Calculated values of volume per atom, Debye temperature and shear modulus follow for 6 elemental crystals. Method: r2SCAN+D3(BJ). Program: VASP 6.6.1.

| crystal | structure | volume per atom (Å³) | elastic Debye temperature (K) | shear modulus (GPa) |
|---|---|---|---|---|
| Al | P6_3/mmc | 15.6 | 514.66 | 43 |
| Ag | fcc | 16.9 | 233.32 | 34 |
| Au | fcc | 17.3 | 140.96 | 22 |
| Al | hcp | 15.7 | 457.47 | 34 |
| Be | hcp | 7.7 | 1552.37 | 174 |
| Al | fcc | 15.6 | 551.69 | 49 |

The shear modulus ranges from 22 GPa for Au to 174 GPa for Be. Crystals with a higher shear modulus mostly have a higher Debye temperature as well.